## Calculated bulk modulus, mean nearest-neighbour distance and Young's modulus for crystals of space group P-1

The bulk modulus, mean nearest-neighbour distance and Young's modulus shown for these 12 crystals of space group P-1 come from rVV10 calculations run in the unnamed plane-wave code.

```
crystal          bulk modulus (GPa)  mean nearest-neighbour distance (Å)  Young's modulus (GPa)
PdPtTe4O10                     45.7                                1.958                   69.1
ZrHfTi2S8                      41.2                                2.482                   64.8
PdPtSe4O10                     28.2                                1.788                   45.7
NiH12C12N2Cl4                  20.8                                1.287                   17.4
PH2SeC8F3                      16.3                                1.363                   19.5
H13C16NO2                      16.3                                1.181                   13.7
TeH2C10O2F4                    15.7                                1.341                   14.0
C4S3Br4                        15.1                                1.741                   16.3
H16C11S2                       14.4                                1.186                   12.2
PTeH2C8F3                      14.3                                1.377                   16.6
PbH22C16Br6N2F2                13.0                                1.342                    9.9
SnH22C16Br6N2F2                12.8                                1.336                    9.6
```

The mean nearest-neighbour distance ranges from 1.181 Å for H13C16NO2 to 2.482 Å for ZrHfTi2S8. Where the mean nearest-neighbour distance is larger, the Young's modulus is usually higher as well. One exception is PbH22C16Br6N2F2. It has a larger mean nearest-neighbour distance than NiH12C12N2Cl4, 1.342 Å against 1.287 Å, but a lower Young's modulus, 9.9 GPa against 17.4 GPa.